### Formation energy, Poisson's ratio and volume per atom of crystals that contain platinum

This table lists the formation energy, Poisson's ratio and volume per atom of 16 crystals that contain platinum. The values were calculated with r2SCAN in VASP. The mean atomic mass follows from the formula alone. No calculation was needed for it.

| crystal | formation energy (eV/atom) | Poisson's ratio | mean atomic mass (u) | volume per atom (Å³) |
|---|---|---|---|---|
| Ta3AgPtW3 (Pmmm) | 0.072 | 0.3618 | 174.7 | 16.7 |
| AuPt3 (Cu3Au type) | 0.054 | 0.3944 | 195.6 | 15.8 |
| AgPt3 (Cu3Au type) | 0.008 | 0.3621 | 173.3 | 15.7 |
| Ni3Pt (Cu3Au type) | -0.093 | 0.3238 | 92.8 | 11.9 |
| Pt3Pb (Cu3Au type) | -0.117 | 0.3888 | 198.1 | 17.2 |
| PtSnS4 (P2/m) | -0.244 | 0.3390 | 73.7 | 20.2 |
| Co3PtSi4 (R3) | -0.413 | 0.3338 | 60.5 | 11.5 |
| NbAlCuPt (F-43m) | -0.477 | 0.4174 | 94.6 | 15.0 |
| PdPt3S4 (Fmmm) | -0.529 | 0.3906 | 102.5 | 18.7 |
| PtAs2 (Pa-3) | -0.607 | 0.2356 | 115.0 | 18.1 |
| NbPt (Pmma) | -0.698 | 0.3043 | 144.0 | 16.2 |
| PtRhSi (half-Heusler) | -0.864 | 0.3375 | 108.7 | 14.8 |
| AlPt (P2_13) | -1.123 | 0.3202 | 111.0 | 14.5 |
| PtSnO4 (P2/m) | -1.242 | 0.3087 | 63.0 | 11.6 |
| ZrPtSi (Pnma) | -1.243 | 0.2661 | 104.8 | 16.4 |
| K2PtCl4 (P4/mmm) | -1.567 | 0.2552 | 59.3 | 29.0 |

NbAlCuPt has a Poisson's ratio of 0.4174. This is the highest Poisson's ratio in the table. PtAs2 has the lowest Poisson's ratio, at 0.2356. When the Poisson's ratio is higher, the formation energy is usually higher too.

One exception can be seen when NbAlCuPt is compared with Ta3AgPtW3. NbAlCuPt has the higher Poisson's ratio, 0.4174 against 0.3618. But its formation energy is lower, -0.477 eV/atom against 0.072 eV/atom. A similar Poisson's ratio does not mean a similar formation energy. Ni3Pt and AlPt show this with a Poisson's ratio of 0.3238 and 0.3202, but a formation energy of -0.093 eV/atom and -1.123 eV/atom.